## Crystals of four elements: density and mean nearest-neighbour distance

I calculated the density and mean nearest-neighbour distance of 19 crystals of four elements with PBE in VASP 6.6.1, and the results are in the table below. The mean atomic mass needs no calculation of this kind, since it follows from the formula of each crystal.

```json
[
  {"crystal": "Cs2NaBiI6 (I4/mmm)", "density (g/cm³)": 4.252, "mean nearest-neighbour distance (Å)": 3.3624, "mean atomic mass (u)": 125.92},
  {"crystal": "MgHfTlAg (F-43m)", "density (g/cm³)": 10.222, "mean nearest-neighbour distance (Å)": 3.0064, "mean atomic mass (u)": 128.76},
  {"crystal": "Cs2Au2I3Cl3 (Fmm2)", "density (g/cm³)": 4.842, "mean nearest-neighbour distance (Å)": 2.7800, "mean atomic mass (u)": 114.68},
  {"crystal": "Mg2Cd3TeSe4 (Cm)", "density (g/cm³)": 4.606, "mean nearest-neighbour distance (Å)": 2.6500, "mean atomic mass (u)": 82.93},
  {"crystal": "TiAlCoPt (P4mm)", "density (g/cm³)": 9.740, "mean nearest-neighbour distance (Å)": 2.6010, "mean atomic mass (u)": 82.22},
  {"crystal": "Cd2Hg2SeS3 (Amm2)", "density (g/cm³)": 6.054, "mean nearest-neighbour distance (Å)": 2.5960, "mean atomic mass (u)": 100.14},
  {"crystal": "W2MoSi5Ge (P1)", "density (g/cm³)": 8.983, "mean nearest-neighbour distance (Å)": 2.5716, "mean atomic mass (u)": 75.19},
  {"crystal": "Ti2WMoSi4 (Pm)", "density (g/cm³)": 6.944, "mean nearest-neighbour distance (Å)": 2.5288, "mean atomic mass (u)": 60.98},
  {"crystal": "MgMn5Se3S3 (P3m1)", "density (g/cm³)": 3.595, "mean nearest-neighbour distance (Å)": 2.4811, "mean atomic mass (u)": 52.67},
  {"crystal": "TiFeCoNi (P4mm)", "density (g/cm³)": 7.480, "mean nearest-neighbour distance (Å)": 2.4764, "mean atomic mass (u)": 55.33},
  {"crystal": "LuAuPF (R3m)", "density (g/cm³)": 10.213, "mean nearest-neighbour distance (Å)": 2.3972, "mean atomic mass (u)": 105.48},
  {"crystal": "Ta2NbVC4 (P4/mmm)", "density (g/cm³)": 10.647, "mean nearest-neighbour distance (Å)": 2.2098, "mean atomic mass (u)": 69.22},
  {"crystal": "ZnCdSn4O6 (Cm)", "density (g/cm³)": 5.712, "mean nearest-neighbour distance (Å)": 2.1650, "mean atomic mass (u)": 62.39},
  {"crystal": "ZrTiCr2N4 (P4/mmm)", "density (g/cm³)": 6.142, "mean nearest-neighbour distance (Å)": 2.0876, "mean atomic mass (u)": 37.39},
  {"crystal": "ScMn2SbO6 (R3)", "density (g/cm³)": 5.197, "mean nearest-neighbour distance (Å)": 2.0423, "mean atomic mass (u)": 37.26},
  {"crystal": "LuYGa2O6 (I-42m)", "density (g/cm³)": 7.458, "mean nearest-neighbour distance (Å)": 2.0257, "mean atomic mass (u)": 49.93},
  {"crystal": "HfGeSn2O8 (Pmmm)", "density (g/cm³)": 7.129, "mean nearest-neighbour distance (Å)": 2.0248, "mean atomic mass (u)": 51.38},
  {"crystal": "MnFe2CoB4 (Pm)", "density (g/cm³)": 6.963, "mean nearest-neighbour distance (Å)": 1.9658, "mean atomic mass (u)": 33.60},
  {"crystal": "Al2GaIn2N5 (R3m)", "density (g/cm³)": 5.426, "mean nearest-neighbour distance (Å)": 1.9656, "mean atomic mass (u)": 42.34}
]
```

In this table, the density and the mean atomic mass are not related in any clear way. If you separate the 3 crystals that contain selenium from the others, the mean density comes to 4.752 g/cm³ for them and 7.334 g/cm³ for the rest. The density is almost the same for Cd2Hg2SeS3 and ZrTiCr2N4, 6.054 g/cm³ and 6.142 g/cm³, while the mean atomic mass differs clearly, 100.14 u against 37.39 u. The lowest density belongs to MgMn5Se3S3, at 3.595 g/cm³. The highest belongs to Ta2NbVC4, at 10.647 g/cm³.